The table lists the substitution energy and density of states near the Fermi level of 7 titanium-doped crystals that contain silicon. All values were calculated with PBEsol in VASP.

```
crystal    crystal structure                                                             defect  substitution energy (eV)  DOS within 0.4 eV of the Fermi level (states/eV per atom)
YAlRu3Si               P-6m2                                         Ti-doped, cell of 36 atoms                       2.0                                                        0.9
ScCuSi                 P-62m                                         Ti-doped, cell of 27 atoms                       0.5                                                        0.3
Hf2MoSiC4               P3m1                                         Ti-doped, cell of 32 atoms                      -0.1                                                        0.5
TaWSi4                  Cmmm                                         Ti-doped, cell of 36 atoms                      -0.2                                                        0.3
Cr3Si                  Pm-3n                                         Ti-doped, cell of 32 atoms                      -0.2                                                        0.7
W4MoSi10                Fmmm                                         Ti-doped, cell of 45 atoms                      -0.3                                                        0.2
WSi2                  I4/mmm  Ti-doped, +2% biaxial strain in the (001) plane, cell of 27 atoms                      -0.4                                                        0.2
```

In most cases, a higher substitution energy comes with a higher density of states near the Fermi level. Ti-doped ScCuSi and Ti-doped Cr3Si go against this trend. Ti-doped ScCuSi has the higher substitution energy of the two, 0.5 eV against -0.2 eV. Yet its density of states near the Fermi level is lower: 0.3 states/eV per atom against 0.7 states/eV per atom.

The 3 crystals that contain tungsten have a mean substitution energy of -0.3 eV. The others have a mean of 0.6 eV. The substitution energy ranges from -0.4 eV for Ti-doped WSi2 to 2.0 eV for Ti-doped YAlRu3Si. Only neutral defects are considered. The energies are for atoms exchanged with the pure elements.